The table below lists the electron affinity, mean nearest-neighbour distance, minimum direct gap and ionisation energy of 11 films that contain nitrogen, calculated with r2SCAN in the unnamed code.

```
crystal	crystal structure	film	electron affinity (eV)	mean nearest-neighbour distance (Å)	minimum direct gap (eV)	ionisation energy (eV)
Sc3AlN4(11-20)	R-3m	6.2 Å	2.3	1.9950	1.87	3.8
ZnGeN2(11-20)	R3m	8.1 Å	4.9	1.8428	0.62	5.5
Si3N4(0001)	P6_3/m	5.8 Å	3.6	1.6544	2.79	6.3
MgSiN2(11-20)	P3m1	6.2 Å	2.8	1.7553	2.31	5.1
InN(11-20)	wurtzite	9.0 Å	4.9	2.1172	0.62	5.4
Sc5AlN6(100)	C2/m	13.2 Å	2.9	2.1497	0.50	3.4
MgZn2N2(11-20)	P-3m1	6.6 Å	3.6	1.8900	1.15	4.6
Hf2CN4(10-11)	P-3m1	5.7 Å	2.6	1.7047	3.27	5.8
In2PN(110)	–	8 Å, N at the surface	4.8	2.2654	0.39	5.0
AlN(10-10)	wurtzite	10.8 Å	2.6	1.8343	3.27	5.8
In5P3N2(11-20)	R3m	3.9 Å	3.8	2.2363	1.87	5.6
```

There is a broad tendency for the minimum direct gap to move opposite to the mean nearest-neighbour distance, so that a larger mean nearest-neighbour distance mostly comes with a smaller minimum direct gap. Among the crystals that break the pattern are In5P3N2(11-20) and ZnGeN2(11-20), where a larger mean nearest-neighbour distance for In5P3N2(11-20) (2.2363 Å against 1.8428 Å) goes with a larger minimum direct gap (1.87 eV against 0.62 eV). The crystals ZnGeN2(11-20) and AlN(10-10) have nearly the same mean nearest-neighbour distance, 1.8428 Å and 1.8343 Å, but their minimum direct gap differs clearly, at 0.62 eV and 3.27 eV.